Calculated change in volume per atom and distance to the site's neighbours of arsenic-doped crystals

The table below gives calculated change in volume per atom and distance to the site's neighbours for 15 arsenic-doped crystals, obtained with PBEsol as implemented in VASP 6.6.1.

\begin{tabular}{lrrrr}
\hline
crystal & crystal structure & defect & change in volume (\%) & mean distance to neighbours (Å) \\
\hline
Nb4CoSi & P4/mcc & As-doped, cell of 24 atoms & 0.5 & 2.664 \\
Hg4Te3S & P-43m & As-doped, cell of 32 atoms & -1.7 & 2.570 \\
NbPO5 & P4/nmm & As-doped, cell of 28 atoms & 1.8 & 1.685 \\
RuS2 & Pa-3 & As-doped, cell of 24 atoms & 1.4 & 2.368 \\
Si3SnC4 & Amm2 & As-doped, cell of 32 atoms & 4.4 & 2.310 \\
C & P6\_3/mmc & As-doped, cell of 48 atoms & 3.8 & 1.793 \\
Zn3SeS2 & P3m1 & As-doped, cell of 24 atoms & 1.1 & 2.390 \\
Li5GaTeN2 & P4/mmm & As-doped, cell of 36 atoms & -2.7 & 2.777 \\
RuGe & P2\_13 & As-doped, cell of 32 atoms & 0.3 & 2.794 \\
Al5GaP6 & Pm & As-doped, cell of 24 atoms & 0.9 & 2.427 \\
TiWPC & R3m & As-doped, cell of 28 atoms & 0.8 & 2.615 \\
CdSn2Te2Se & P3m1 & As-doped, cell of 24 atoms & -1.0 & 2.865 \\
RuO2 & P4\_2/mnm & As-doped, cell of 24 atoms & 5.4 & 2.245 \\
Nb3Sn & Pm-3n & As-doped, cell of 32 atoms & -1.1 & 2.852 \\
Si2Sn & F222 & As-doped, +1.6\% biaxial strain in the (110) plane, cell of 30 atoms & 0.4 & 2.511 \\
\hline
\end{tabular}

The values of distance to the site's neighbours span from 1.685 Å (As-doped NbPO5) up to 2.865 Å (As-doped CdSn2Te2Se). Crystals with a larger distance to the site's neighbours generally have a smaller change in volume per atom, although the pattern is not without exceptions. One counter-example is As-doped RuGe, whose distance to the site's neighbours of 2.794 Å is larger than the 2.570 Å of As-doped Hg4Te3S. Even so, its change in volume per atom is larger, at 0.3 % compared with -1.7 %. The mean distance to the site's neighbours is 2.737 Å for the 3 crystals that contain tellurium and 2.388 Å for those that do not.